We calculated the transverse speed of sound and Poisson's ratio of 15 crystals of space group P3m1 with PET-OMat-S, running the calculations in UPET 0.3.1. The table gathers the results.

\begin{tabular}{lrr}
\hline
crystal & transverse speed of sound (km/s) & Poisson's ratio \\
\hline
GaInSbN & 1.742 & 0.370 \\
Y4AlInN6 & 2.766 & 0.359 \\
NiAuSnBi & 1.564 & 0.354 \\
MgSiAs2 & 2.186 & 0.350 \\
Cd2AsCl & 1.344 & 0.348 \\
Ni2AgIr3 & 2.333 & 0.330 \\
HfNbRuN3 & 3.220 & 0.317 \\
Ga2InAsN2 & 2.602 & 0.315 \\
AlTlAsP & 2.236 & 0.290 \\
TaW2CN2 & 3.562 & 0.267 \\
Ge3TeSeS & 1.925 & 0.264 \\
ScAlGaN3 & 4.926 & 0.256 \\
AlGaSbAs & 2.642 & 0.254 \\
ZrCrMo4N6 & 4.612 & 0.245 \\
AlGa2N3 & 4.719 & 0.235 \\
\hline
\end{tabular}

There is a tendency here, though not a strict law. A higher Poisson's ratio generally goes with a lower transverse speed of sound. Y4AlInN6 and Ge3TeSeS run against this tendency. Y4AlInN6 has the higher Poisson's ratio of the two (0.359 and 0.264), while its transverse speed of sound is higher (2.766 km/s and 1.925 km/s).

TaW2CN2 and AlGaSbAs break the trend as well: TaW2CN2 has the higher Poisson's ratio (0.267 against 0.254), yet its transverse speed of sound of 3.562 km/s is higher than the 2.642 km/s of AlGaSbAs. The highest transverse speed of sound belongs to ScAlGaN3 (4.926 km/s), the lowest to Cd2AsCl (1.344 km/s).